## Mean nearest-neighbour distance and surface energy of films with (100) faces

For 10 films with (100) faces, the mean nearest-neighbour distance and surface energy were calculated with r2SCAN+SOC using the unnamed plane-wave code, and the results are collected in the table below.

```
crystal,crystal structure,film,mean nearest-neighbour distance (Å),surface energy (J/m²)
Sr2TiO4(100),I4/mmm,7.7 Å,2.08,1.11
VRh8(100),I4/mmm,8.0 Å,2.57,2.63
CuAuSn(100),I4/mmm,6.1 Å,2.65,0.88
Ta4W(100),I4/m,3.6 Å,2.67,3.10
Zr2TaGe2(100),P4/mbm,10.4 Å,2.68,2.46
BaAg2Ge2(100),I4/mmm,4.6 Å,2.69,0.82
RuSn2(100),I4/mcm,15.9 Å,2.71,1.14
LaMg2Zn2(100),I4/mmm,6.5 Å,2.74,1.00
Hf2In5(100),P4/mbm,15.3 Å,2.99,1.28
YScSb(100),P4/nmm,4.3 Å,3.04,1.21
```

The surface energy ranges from 0.82 J/m² for BaAg2Ge2(100) to 3.10 J/m² for Ta4W(100). For this set of crystals, the mean nearest-neighbour distance neither rises nor falls consistently with the surface energy.